Results for crystals that contain oxygen: volume per atom, maximum zone-centre phonon frequency without LO shift and minimum optical phonon frequency

This table collects 12 crystals that contain oxygen. Their volume per atom, maximum zone-centre phonon frequency without LO shift and minimum optical phonon frequency were calculated with SIESTA at the PBE level. The mean atomic mass is not a calculated result. It follows directly from the formula.

| crystal | structure | volume per atom (Å³) | max. phonon at Γ, no LO shift (cm⁻¹) | mean atomic mass (u) | min. optical phonon at Γ (cm⁻¹) |
|---|---|---|---|---|---|
| GeO2 | rutile | 10.01 | 778.69 | 35 | 112.54 |
| MgZn3O4 | P3m1 | 12.33 | 573.74 | 36 | 73.20 |
| HfMoH2O6 | R-3 | 9.20 | 1257.67 | 37 | -1476.16 |
| Sr2NbAlO6 | P4/mmm | 12.31 | 733.43 | 39 | 66.44 |
| SrSi2PbO6 | P4/mmm | 10.44 | 658.04 | 45 | 110.09 |
| ScAgO2 | R-3m | 14.23 | 608.20 | 46 | 86.41 |
| LiTaO3 | R3c | 10.82 | 886.36 | 47 | 138.54 |
| SrSnO3 | cubic perovskite | 14.12 | 658.64 | 51 | 49.54 |
| NaInO | half-Heusler | 19.43 | 181.05 | 51 | 26.55 |
| ZrHfO4 | Cmmm | 12.93 | 764.52 | 56 | 102.41 |
| NbWO4 | Cmmm | 11.66 | 670.51 | 57 | 124.22 |
| TiSnPb2O6 | I4/m | 13.35 | 733.13 | 68 | -55.36 |

Looking at volume per atom and maximum zone-centre phonon frequency without LO shift side by side, most crystals with a larger volume per atom show a lower maximum zone-centre phonon frequency without LO shift. An example that goes the other way: the volume per atom of ZrHfO4 (12.93 Å³) is larger than that of SrSi2PbO6 (10.44 Å³), and still ZrHfO4 has a higher maximum zone-centre phonon frequency without LO shift, 764.52 cm⁻¹ compared with 658.04 cm⁻¹. Among the crystals in the table, NaInO has the largest volume per atom at 19.43 Å³, and HfMoH2O6 has the smallest at 9.20 Å³.

A quick reminder about the table: imaginary phonon frequencies are listed as negative numbers, and any of them means the structure is not stable in this form.